This table holds calculated distance to the site's neighbours and change in volume per atom for 11 point defects in crystals that contain carbon. The calculations used HSEsol and were run in the unnamed plane-wave code.

```
crystal     crystal structure                      defect  mean distance to neighbours (Å)  change in volume (%)
CuBC4N4                 P-43m  Al-doped, cell of 40 atoms                             1.83                 -1.61
Ga2Mo2C              P6_3/mmc                     6.25% V                             2.00                 -0.76
Nb2AlMo2C3           P6_3/mmc                     6.25% W                             2.06                  0.01
NbWSi2C4                 P3m1   B-doped, cell of 32 atoms                             2.09                  0.88
Ta2GaC               P6_3/mmc   W-doped, cell of 32 atoms                             2.13                 -0.40
TiC                 rock salt  Nb-doped, cell of 54 atoms                             2.16                  0.46
Sc4C3                   I-43d  Sb-doped, cell of 28 atoms                             2.17                  1.57
Zr5C3N2                  R-3m  Ti-doped, cell of 30 atoms                             2.24                 -1.36
SiC                       R3m                    3.12% Se                             2.30                  2.20
ZrHf2C2                  R-3m   B-doped, cell of 35 atoms                             2.34                  0.75
Ti2AlC               P6_3/mmc                      25% Sn                             2.98                  1.67
```

Crystals with a larger distance to the site's neighbours mostly have a larger change in volume per atom as well. Against this trend, Ti-doped Zr5C3N2 has a change in volume per atom of -1.36 %, which is smaller than the 0.88 % of B-doped NbWSi2C4, although its distance to the site's neighbours of 2.24 Å is larger than the 2.09 Å of B-doped NbWSi2C4. The same kind of exception appears when I compare B-doped ZrHf2C2 with Sb-doped Sc4C3. The distance to the site's neighbours of B-doped ZrHf2C2 is 2.34 Å and that of Sb-doped Sc4C3 is 2.17 Å, so B-doped ZrHf2C2 has the larger distance to the site's neighbours. Even so, the change in volume per atom of B-doped ZrHf2C2 (0.75 %) is smaller than that of Sb-doped Sc4C3 (1.57 %).